Table of shear modulus, bulk modulus and elastic constant C44 for crystals of space group P-6m2 that contain iron

Calculations with MACE-MPA-0 in MACE gave shear modulus, bulk modulus and elastic constant C44 for 7 crystals of space group P-6m2 that contain iron, as tabulated below.

| crystal | shear modulus (GPa) | bulk modulus (GPa) | C44 (GPa) |
|---|---|---|---|
| Cr3Fe3Bi2 | 19.2 | 38.42 | 32.1 |
| MnFe2Pt | 50.5 | 140.05 | 32.4 |
| MnFe2Pd | 48.0 | 129.44 | 36.5 |
| Fe3Cu3Sn2 | 39.3 | 107.68 | 40.6 |
| VMnFe4 | 74.6 | 122.21 | 61.4 |
| TiMnFe4 | 81.3 | 118.46 | 73.5 |
| TaMnFe4 | 82.4 | 154.13 | 74.5 |

In most pairs of crystals, the one with the higher elastic constant C44 also has the higher shear modulus. Fe3Cu3Sn2 and MnFe2Pt do not fit this pattern. Elastic constant C44 is higher for Fe3Cu3Sn2 (40.6 GPa against 32.4 GPa), while its shear modulus is lower (39.3 GPa against 50.5 GPa).

Of all entries, TaMnFe4 shows the highest elastic constant C44 and Cr3Fe3Bi2 the lowest: 74.5 GPa against 32.1 GPa. The elastic constant C44 of Cr3Fe3Bi2 is 32.1 GPa, close to 32.4 GPa for MnFe2Pt. Their shear modulus values, 19.2 GPa and 50.5 GPa, are clearly apart.